Below are the formation energy, net spin moment per atom and volume per atom of 6 crystals that contain lead. They were calculated, not measured. The method was PBE, and the program was VASP 6.6.1. Unlike the other columns, the mean atomic mass is fixed by the formula.

```
crystal	structure	formation energy (eV/atom)	net moment per atom (μB)	mean atomic mass (u)	volume per atom (Å³)
SrCo4Pb2	Fmmm	0.159	0.00	105.39	19.3
Zr2V12GaPb11	P-6m2	0.139	0.00	120.87	19.3
TiAg2PbO4	I-4m2	-1.194	0.02	66.85	14.4
Ni3Si3Pb2P6	I-43m	-0.080	0.06	61.47	17.6
BaRuSnPbO6	I-4	-1.517	0.20	66.03	13.8
CaRu2PbO6	P4/mmm	-1.320	0.37	54.54	12.4
```

Taken together, the 3 crystals that contain oxygen average 0.20 μB in net spin moment per atom. The remaining crystals average 0.02 μB. In most pairs of crystals, the one with the larger net spin moment per atom has the smaller volume per atom. Ni3Si3Pb2P6 and TiAg2PbO4 go against this tendency. Ni3Si3Pb2P6 has the larger net spin moment per atom, 0.06 μB against 0.02 μB. Yet its volume per atom is larger, 17.6 Å³ against 14.4 Å³. PBE usually gives volumes slightly larger than measured. Densities are therefore slightly too low.